Table of minimum direct gap, electron affinity and ionisation energy for films with (100) faces

The table lists the minimum direct gap, electron affinity and ionisation energy of 10 films with (100) faces, all calculated with PBE in SIESTA 5.4.2. All structures here are relaxed beforehand with r2SCAN.

\begin{tabular}{lrrrrr}
\hline
crystal & crystal structure & film & minimum direct gap (eV) & electron affinity (eV) & ionisation energy (eV) \\
\hline
KHF2(100) & I4/mcm & 13.7 Å & 7.213 & 0.789 & 8.002 \\
HfTiO4(100) & Pmma & 3.9 Å & 2.944 & 4.122 & 6.846 \\
LaTaSiGeO8(100) & I-4m2 & 10.4 Å & 2.590 & 4.226 & 6.738 \\
Zn5TeSe2S2(100) & Imm2 & 4.0 Å & 2.332 & 2.740 & 5.072 \\
MgSb2O6(100) & P4\_2/mnm & 7.1 Å & 1.873 & 6.199 & 8.072 \\
BaTeS2(100) & P-42\_1m & 7.2 Å & 1.538 & 3.972 & 5.435 \\
ZnHg2TeS2(100) & Imm2 & 8.6 Å & 1.494 & 4.074 & 5.567 \\
ScIn2N3(100) & Cmc2\_1 & 16.0 Å & 1.422 & 4.026 & 5.284 \\
In3AsP2(100) & Imm2 & 8.4 Å & 1.303 & 3.695 & 4.997 \\
CuSbS2(100) & Pnma & 9.0 Å & 0.671 & 4.737 & 5.079 \\
\hline
\end{tabular}

MgSb2O6(100) has the highest ionisation energy in the table, 8.072 eV, and In3AsP2(100) has the lowest ionisation energy, 4.997 eV. The ionisation energy and the minimum direct gap mostly go up together in this table. Compare ZnHg2TeS2(100) and Zn5TeSe2S2(100). The ionisation energy of ZnHg2TeS2(100) is higher, 5.567 eV against 5.072 eV, but its minimum direct gap is smaller: 1.494 eV against 2.332 eV. The 3 crystals that contain oxygen have a mean ionisation energy of 7.219 eV, while the others average 5.634 eV. For KHF2(100) and MgSb2O6(100), the ionisation energy is almost equal at 8.002 eV and 8.072 eV, whereas the minimum direct gap comes to 7.213 eV and 1.873 eV.